Crystals that contain silver: elastic constant C13 and elastic constant C12

The table lists the elastic constant C13 and elastic constant C12 of 12 crystals that contain silver, as calculated with HSE06 in the unnamed plane-wave code.

| crystal | structure | C13 (GPa) | C12 (GPa) |
|---|---|---|---|
| TiAlAg2 | P4/mmm | 95.4 | 60 |
| ScAgO2 | R-3m | 78.2 | 67 |
| Ba2AgSbO6 | I4/m | 77.8 | 84 |
| GaAgO2 | R-3m | 75.8 | 92 |
| AlGaAg2O4 | R-3m | 71.7 | 91 |
| CuAg | WC type | 64.5 | 94 |
| Ga2CuAgSe4 | I-4 | 50.0 | 48 |
| Y3Zn2Ag | P4/mmm | 46.2 | 48 |
| Mg2GaAgSe4 | I-42m | 43.8 | 44 |
| InAgSe2 | R-3m | 42.8 | 46 |
| La2CuAg | P4/mmm | 38.6 | 34 |
| Zn2AlAgTe4 | I-42m | 38.0 | 37 |

Where the elastic constant C13 is higher, the elastic constant C12 is, as a rule, higher too. An exception is formed by TiAlAg2 and CuAg: the elastic constant C13 of TiAlAg2 (95.4 GPa) is higher than that of CuAg (64.5 GPa), yet its elastic constant C12 (60 GPa) is lower than that of CuAg (94 GPa).